# Films that contain carbon: work function and mean nearest-neighbour distance

We run PBEsol calculations in GPAW 26.7.0 on 20 films that contain carbon and collect their work function and mean nearest-neighbour distance in the table below.

| crystal | crystal structure | film | work function (eV) | mean nearest-neighbour distance (Å) |
|---|---|---|---|---|
| K2Sn2TeC(11-20) | P3m1 | 5.7 Å | 2.111 | 2.63 |
| GeSiC2(11-20) | R3m | 4.7 Å | 5.030 | 1.67 |
| Si3Ge3C2(11-20) | P3m1 | 6.7 Å | 4.430 | 2.04 |
| Zr2Hf3C5(001) | – | 12 Å, Zr at the surface | 4.059 | 2.27 |
| SiGe2C(11-20) | P3m1 | 3.5 Å | 4.458 | 1.95 |
| Ta2NbC3(001) | Immm | 4.7 Å | 4.266 | 2.17 |
| Y2C(10-11) | R-3m | 15.2 Å | 2.736 | 2.39 |
| WSiC2(11-20) | P6_3mc | 6.2 Å | 4.846 | 1.89 |
| Ti2SiC(100) | Imm2 | 7.3 Å | 4.144 | 2.09 |
| SnC(001) | rock salt | 9.5 Å | 4.210 | 2.33 |
| SiC(100) | Ama2 | 4.3 Å | 4.844 | 1.74 |
| Mo5P2C3(11-20) | – | 7 Å, P at the surface | 4.570 | 2.20 |
| Si2C(11-20) | P3m1 | 8.0 Å | 4.646 | 1.94 |
| Ta2C(10-10) | CdI2 type | 8.0 Å | 3.782 | 2.14 |
| Si3Sn2C(010) | Imm2 | 11.8 Å | 4.389 | 2.23 |
| Ti2CN(010) | Cmmm | 17.0 Å | 3.583 | 2.08 |
| Si2Ge2SnC(100) | Imm2 | 5.4 Å | 4.740 | 2.17 |
| Nb2CN(100) | Imm2 | 6.0 Å | 4.033 | 2.10 |
| Ta2Nb3WC6(100) | C2/m | 4.7 Å | 4.189 | 2.15 |
| LiMoC2(11-20) | R-3m | 4.6 Å | 4.756 | 2.03 |

When the mean nearest-neighbour distance goes up, the work function mostly goes down. Compare Si3Sn2C(010) with Ti2CN(010). With 2.23 Å against 2.08 Å, Si3Sn2C(010) has the larger mean nearest-neighbour distance, yet its work function of 4.389 eV comes out larger than the 3.583 eV we find for Ti2CN(010).

We also see it for Mo5P2C3(11-20) compared with Ti2SiC(100): Mo5P2C3(11-20) has the larger mean nearest-neighbour distance, 2.20 Å to 2.09 Å, while its work function of 4.570 eV is larger than the 4.144 eV we get for Ti2SiC(100). The mean nearest-neighbour distance runs from 1.67 Å for GeSiC2(11-20) up to 2.63 Å for K2Sn2TeC(11-20).